Computed density of states near the Fermi level and work function of films that contain lithium

I calculated density of states near the Fermi level and work function for 13 films that contain lithium with PBEsol, using Quantum ESPRESSO 7.5. The results are collected in the table below.

```
crystal,crystal structure,film,DOS within 0.2 eV of the Fermi level (states/eV per atom),work function (eV)
Li2InAu(100),–,"7 Å, Li at the surface",0.493,3.532
LiGa4AgIr2(110),–,"8 Å, Ag at the surface",0.441,4.669
LiGa4CdIr2(110),–,"8 Å, Cd at the surface",0.425,4.244
LiIr3(100),Imm2,5.3 Å,0.967,4.492
Li3Al2(10-11),–,"11 Å, Li at the surface",0.302,3.281
LiNiSO(11-20),R3m,6.1 Å,0.539,4.763
LiB2C4(010),Amm2,7.9 Å,0.454,5.927
LiNb2O5(010),Pmmn,18.2 Å,0.159,3.364
LiPd(110),CsCl type,6.2 Å,0.388,4.036
LiTiO2(001),–,"8 Å, Ti at the surface",0.233,2.414
LiAu2Hg(0001),–,"7 Å, Au at the surface",0.350,4.387
Li3Al2Ga2In(110),–,"9 Å, In at the surface",0.221,3.898
Li2Au5(100),C2/m,9.4 Å,0.262,4.146
```

The largest work function in the table belongs to LiB2C4(010) (5.927 eV), the smallest to LiTiO2(001) (2.414 eV). Crystals with a higher density of states near the Fermi level mostly have a larger work function as well. This does not hold for Li2InAu(100) and LiAu2Hg(0001). Although Li2InAu(100) has the higher density of states near the Fermi level (0.493 states/eV per atom against 0.350 states/eV per atom), its work function of 3.532 eV is smaller than that of LiAu2Hg(0001), 4.387 eV. Averaged over the 3 crystals that contain oxygen, the work function is 3.514 eV, against 4.261 eV for the remaining ones.